In the table below are the maximum zone-centre phonon frequency without LO shift, minimum optical phonon frequency and mean nearest-neighbour distance of 14 crystals of space group Amm2. These values were not taken from elsewhere but calculated by us with PET-OMat-S in UPET 0.3.1.

| crystal | max. phonon at Γ, no LO shift (cm⁻¹) | min. optical phonon at Γ (cm⁻¹) | mean nearest-neighbour distance (Å) |
|---|---|---|---|
| Ba2VSbO6 | 811.9 | -119.9 | 1.977 |
| LiBiS2 | 362.8 | -102.5 | 2.603 |
| TaNbSe5 | 238.0 | -92.2 | 2.509 |
| RbB2C6 | 1335.3 | -74.0 | 1.643 |
| CsB2C6 | 1336.8 | -48.6 | 1.654 |
| Si3Ge2SnC2 | 728.5 | -35.5 | 2.093 |
| Ti5NiGeSn | 284.6 | -28.5 | 2.644 |
| Ga2In6Te7S | 277.4 | -28.1 | 2.874 |
| MgZnCd2Te4 | 246.4 | 29.2 | 2.763 |
| Ni2CuAu3Sn2 | 250.4 | 43.0 | 2.622 |
| La2CoPdSi4 | 397.5 | 49.0 | 2.552 |
| Ga3AlAs4 | 348.8 | 56.6 | 2.487 |
| Co3Cu3W2 | 259.1 | 71.2 | 2.509 |
| YIrC2 | 1303.2 | 137.6 | 1.886 |

Knowing the minimum optical phonon frequency of a crystal in this table tells us little about its maximum zone-centre phonon frequency without LO shift. Among these crystals, YIrC2 has the highest minimum optical phonon frequency, at 137.6 cm⁻¹, while Ba2VSbO6 has the lowest, at -119.9 cm⁻¹. Negative entries in this table of phonon frequencies should be read as imaginary frequencies. Their presence shows that the structure cannot remain stable in this form.